Computed values of surface energy, mean nearest-neighbour distance, work function and density of states near the Fermi level for films that contain tin

Calculated values of surface energy, mean nearest-neighbour distance, work function and density of states near the Fermi level are given below for 8 films that contain tin. All were obtained with PBE using VASP 6.6.1.

```
crystal         crystal structure    film  surface energy (J/m²)  mean nearest-neighbour distance (Å)  work function (eV)  DOS within 0.2 eV of the Fermi level (states/eV per atom)
CeSn3(111)             Cu3Au type   8.2 Å                  0.601                                 3.28               3.862                                                        2.0
InAuSn(110)                  I4mm   4.7 Å                  0.375                                 2.95               4.227                                                        0.5
AuSn(10-10)             NiAs type  11.5 Å                  0.540                                 2.84               4.237                                                        0.5
GeSn(11-20)             NiAs type   8.2 Å                  0.474                                 2.83               4.363                                                        0.6
Li2Au3Sn(010)                C2/m   8.4 Å                  0.636                                 2.76               3.986                                                        0.3
CuAuSn2(10-10)              P-3m1   7.5 Å                  0.646                                 2.68               4.167                                                        0.6
NiAuSn2(10-10)              P-3m1  10.8 Å                  0.761                                 2.63               4.315                                                        0.6
MgNi2Sn(110)              Heusler   6.6 Å                  1.046                                 2.59               4.259                                                        0.6
```

Crystals with a larger mean nearest-neighbour distance tend to have a lower surface energy. Against this trend, the surface energy of CeSn3(111) (0.601 J/m²) is higher than that of GeSn(11-20) (0.474 J/m²), even though the mean nearest-neighbour distance of CeSn3(111) (3.28 Å) is larger than that of GeSn(11-20) (2.83 Å). The mean nearest-neighbour distance ranges from 2.59 Å for MgNi2Sn(110) to 3.28 Å for CeSn3(111).